### Calculated Young's modulus, elastic constant C12 and density of crystals of space group Fm-3m that contain copper

The table below holds 6 crystals of space group Fm-3m that contain copper. Its columns give the Young's modulus, elastic constant C12 and density. The values come from calculations with EAM in LAMMPS 22 Jul 2025. Note the difference in origin: the mean atomic mass is set by the formula, while the other values are calculated.

| crystal | mean atomic mass (u) | Young's modulus (GPa) | C12 (GPa) | density (g/cm³) |
|---|---|---|---|---|
| Fe7Cu | 57 | 82 | 106 | 7.901 |
| Ni7Cu | 59 | 218 | 142 | 8.944 |
| Cu7Pd | 69 | 97 | 115 | 9.338 |
| Cu7Au | 80 | 74 | 103 | 10.652 |
| CuPt7 | 179 | 203 | 247 | 20.489 |
| CuAu7 | 180 | 92 | 154 | 18.282 |

The highest elastic constant C12 in the table is that of CuPt7. The lowest is that of Cu7Au. Crystals with a higher Young's modulus mostly have a higher elastic constant C12 as well. This is a tendency, not a strict rule. An exception appears with Ni7Cu and CuPt7. Of the two, Ni7Cu has the higher Young's modulus: 218 GPa versus 203 GPa. Its elastic constant C12, however, is lower: 142 GPa versus 247 GPa.